Computed density, volume per atom, formation energy and band gap of crystals of four elements

The table lists 8 crystals of four elements. For each, the density, volume per atom, formation energy and band gap come from PBE+D3(BJ) calculations run in CP2K.

```
crystal             density (g/cm³)  volume per atom (Å³)  formation energy (eV/atom)  band gap (eV)
AlGa2In9As12 (Cm)             5.314                  27.3                       -0.19           0.00
In4SbAs2P (I-4)               5.348                  29.6                       -0.14           0.00
GaTlSeS (P3m1)                6.102                  26.2                       -0.37           0.15
Zn3CdTe2Se2 (Cmm2)            5.522                  27.1                       -0.49           0.76
SrZnAsI (Pmm2)                3.914                  37.6                       -0.73           0.93
MgZn2CdSe4 (Cm)               4.801                  25.2                       -0.75           1.19
BaBiBrO2 (I4mm)               6.586                  23.1                       -1.97           1.55
Zn2SiSnN4 (Pc)                5.781                  12.0                       -0.44           1.63
```

SrZnAsI has the largest volume per atom in the table (37.6 Å³). The smallest volume per atom belongs to Zn2SiSnN4 (12.0 Å³). Crystals with a larger band gap mostly have a smaller volume per atom, though not without exceptions. Compare SrZnAsI with AlGa2In9As12: band gap 0.93 eV against 0.00 eV, volume per atom 37.6 Å³ against 27.3 Å³. The band gap of SrZnAsI is larger, and still its volume per atom is larger. The mean volume per atom is 31.5 Å³ for the 3 crystals that contain arsenic and 22.7 Å³ for the remainder.